Mean nearest-neighbour distance and density calculated for crystals that contain lead

The table gives the mean nearest-neighbour distance and density calculated for 10 crystals that contain lead. The calculations were performed with MACE 0.3.16 at the MACE-MPA-0 level. Unlike the other columns, the mean atomic mass is determined by the composition alone and was not calculated.

| crystal | structure | mean nearest-neighbour distance (Å) | density (g/cm³) | mean atomic mass (u) |
|---|---|---|---|---|
| Pd3Pb2Se2 | R-3m | 2.631 | 9.5 | 127 |
| Ga2PbO4 | Ama2 | 1.924 | 6.1 | 59 |
| SiPbO4 | I-4 | 1.721 | 4.3 | 50 |
| LaAuPb | P6_3mc | 3.010 | 10.9 | 181 |
| Pb2SeS | Pmm2 | 2.983 | 7.5 | 131 |
| Pb4Se3S | Pmmm | 3.071 | 7.7 | 137 |
| TiRuPb2O6 | Pmm2 | 2.079 | 8.5 | 66 |
| MgHgPb3Te5 | R3m | 3.135 | 7.6 | 148 |
| HfPbSO2 | P4/mmm | 2.349 | 8.3 | 90 |
| ZnPb3Se2S2 | P3m1 | 2.682 | 5.8 | 114 |

A tendency for the mean nearest-neighbour distance to be larger in crystals whose mean atomic mass is higher can be seen in the table. An exception is found for Pd3Pb2Se2 and ZnPb3Se2S2. The mean atomic mass of Pd3Pb2Se2 is higher (127 u against 114 u), yet its mean nearest-neighbour distance is smaller (2.631 Å against 2.682 Å). The largest mean nearest-neighbour distance in the table is found for MgHgPb3Te5 (3.135 Å), and the smallest for SiPbO4 (1.721 Å).